**The density of states near the Fermi level and maximum shift of a host atom of arsenic interstitials**

The table lists the density of states near the Fermi level and maximum shift of a host atom of 7 arsenic interstitials. The values were calculated with PBE in VASP.

| crystal | crystal structure | defect | DOS within 0.4 eV of the Fermi level (states/eV per atom) | max. shift of a host atom (Å) |
|---|---|---|---|---|
| Al3As3N8 | Pm | As interstitial, cell of 29 atoms | 0.1 | 1.361 |
| SbAs4 | C2/m | As interstitial, cell of 31 atoms | 0.3 | 1.266 |
| In2AsN | R3m | As interstitial, cell of 29 atoms | 0.2 | 1.173 |
| SrNi2As2 | I4/mmm | As interstitial, +1.2% biaxial strain in the (001) plane, cell of 26 atoms | 0.6 | 1.129 |
| AlGa3As2N2 | P3m1 | As interstitial, cell of 33 atoms | 0.2 | 1.127 |
| Ag3As | P6_3/mmc | As interstitial, cell of 25 atoms | 0.3 | 0.720 |
| CaFe2As2 | I4/mmm | As interstitial, cell of 26 atoms | 0.7 | 0.606 |

The maximum shift of a host atom and the density of states near the Fermi level tend to move in opposite directions. A larger maximum shift of a host atom usually goes with a lower density of states near the Fermi level. The As interstitial in SbAs4 goes against this tendency when set beside the As interstitial in AlGa3As2N2. Its maximum shift of a host atom is larger (1.266 Å against 1.127 Å). Its density of states near the Fermi level is higher (0.3 states/eV per atom against 0.2 states/eV per atom). Among these crystals, the maximum shift of a host atom is largest for the As interstitial in Al3As3N8 and smallest for the As interstitial in CaFe2As2. The values are 1.361 Å and 0.606 Å.